### Films with (100) faces that contain selenium and their band gap and ionisation energy

Each row of the table is one of 20 films with (100) faces that contain selenium. The columns give the band gap and ionisation energy. These are results of r2SCAN calculations in the unnamed plane-wave code.

<table>
<tr><th>crystal</th><th>crystal structure</th><th>film</th><th>band gap (eV)</th><th>ionisation energy (eV)</th></tr>
<tr><td>Zr5Ti5Se2O18(100)</td><td>–</td><td>10 Å, Se at the surface</td><td>2.47</td><td>7.227</td></tr>
<tr><td>Cd2SeS(100)</td><td>P4/nmm</td><td>4.0 Å</td><td>1.22</td><td>5.386</td></tr>
<tr><td>IrSnSe(100)</td><td>P2_1/c</td><td>11.8 Å</td><td>0.28</td><td>4.329</td></tr>
<tr><td>InAgSe2(100)</td><td>P4/nmm</td><td>7.8 Å</td><td>0.19</td><td>5.169</td></tr>
<tr><td>ZnCd2Se2S(100)</td><td>I-4m2</td><td>8.4 Å</td><td>1.94</td><td>5.985</td></tr>
<tr><td>Ba2HfSe4(100)</td><td>I4/mmm</td><td>12.8 Å</td><td>0.99</td><td>4.566</td></tr>
<tr><td>Cd4HgTe4Se(100)</td><td>Imm2</td><td>9.1 Å</td><td>1.59</td><td>5.565</td></tr>
<tr><td>NaLuSeS(100)</td><td>I4_1md</td><td>11.2 Å</td><td>2.64</td><td>5.336</td></tr>
<tr><td>PbSe2(100)</td><td>I4/mcm</td><td>12.8 Å</td><td>0.28</td><td>4.925</td></tr>
<tr><td>Cd3SeS2(100)</td><td>Imm2</td><td>8.4 Å</td><td>1.99</td><td>6.170</td></tr>
<tr><td>BaAgSeF(100)</td><td>P4/nmm</td><td>6.5 Å</td><td>1.39</td><td>3.567</td></tr>
<tr><td>Mg2Zn2HgSe5(100)</td><td>I-4m2</td><td>4.1 Å</td><td>2.17</td><td>5.742</td></tr>
<tr><td>Mg2CdSeS2(100)</td><td>Cmc2_1</td><td>18.5 Å</td><td>3.07</td><td>6.421</td></tr>
<tr><td>CdSn4Se5(100)</td><td>I4/m</td><td>9.3 Å</td><td>0.72</td><td>4.575</td></tr>
<tr><td>GaInAg2Se4(100)</td><td>I-4</td><td>9.0 Å</td><td>0.91</td><td>5.841</td></tr>
<tr><td>Cd5Se4S(100)</td><td>Imm2</td><td>6.5 Å</td><td>1.93</td><td>5.920</td></tr>
<tr><td>CdHg2Se2S(100)</td><td>Cmc2_1</td><td>6.4 Å</td><td>1.81</td><td>6.064</td></tr>
<tr><td>SnPb2Se3(100)</td><td>Immm</td><td>4.3 Å</td><td>1.67</td><td>4.913</td></tr>
<tr><td>Pb7Se2S5(100)</td><td>C2/m</td><td>8.2 Å</td><td>1.41</td><td>4.895</td></tr>
<tr><td>FeAsSe(100)</td><td>P2_1/c</td><td>10.7 Å</td><td>0.26</td><td>5.065</td></tr>
</table>

Zr5Ti5Se2O18(100) has the highest ionisation energy, with 7.227 eV. BaAgSeF(100) has the lowest, with 3.567 eV. As a rule, a larger band gap goes with a higher ionisation energy in this table. The tendency does not hold for BaAgSeF(100) and InAgSe2(100). The band gap of BaAgSeF(100) is 1.39 eV, that of InAgSe2(100) is 0.19 eV. The ionisation energy of BaAgSeF(100) is 3.567 eV, that of InAgSe2(100) is 5.169 eV, so it is lower for BaAgSeF(100). NaLuSeS(100) and CdHg2Se2S(100) also depart from the tendency: NaLuSeS(100) has the larger band gap (2.64 eV against 1.81 eV), yet its ionisation energy is lower (5.336 eV against 6.064 eV). Split the table into two groups. The 3 crystals that contain tin have a mean ionisation energy of 4.606 eV. The rest have a mean of 5.520 eV.